Crystals that contain aluminium: elastic constant C33, elastic constant C13, Poisson's ratio and formation energy

For 9 crystals that contain aluminium, the table gives the elastic constant C33, elastic constant C13, Poisson's ratio and formation energy that UPET yields at the PET-MAD-S 1.6 level.

| crystal | structure | C33 (GPa) | C13 (GPa) | Poisson's ratio | formation energy (eV/atom) |
|---|---|---|---|---|---|
| AlRuN2 | R-3m | 510 | 212 | 0.3942 | -0.388 |
| NbAl2Ir | P4/mmm | 246 | 138 | 0.3618 | -0.582 |
| Al3PN2 | P3m1 | 342 | 88 | 0.2783 | -1.029 |
| Al2GaInSe6 | R3 | 125 | 45 | 0.3283 | -0.720 |
| Al2InAsP4 | P3m1 | 119 | 39 | 0.3258 | -0.297 |
| Al3GaInP5 | R3m | 158 | 38 | 0.2603 | -0.601 |
| AlGaCuSe4 | I-4 | 61 | 34 | 0.3022 | -0.646 |
| GaAlAs2 | P3m1 | 147 | 29 | 0.2517 | -0.518 |
| BaAlPb | P-6m2 | 58 | 18 | 0.2246 | -0.469 |

The Poisson's ratio reaches its maximum for AlRuN2 (0.3942) and its minimum for BaAlPb (0.2246). Crystals with a higher Poisson's ratio mostly have a higher elastic constant C13 as well. Al2InAsP4 and Al3PN2 run against this tendency: Al2InAsP4 has the higher Poisson's ratio of the two (0.3258 against 0.2783), yet its elastic constant C13, 39 GPa, is lower than that of Al3PN2, 88 GPa.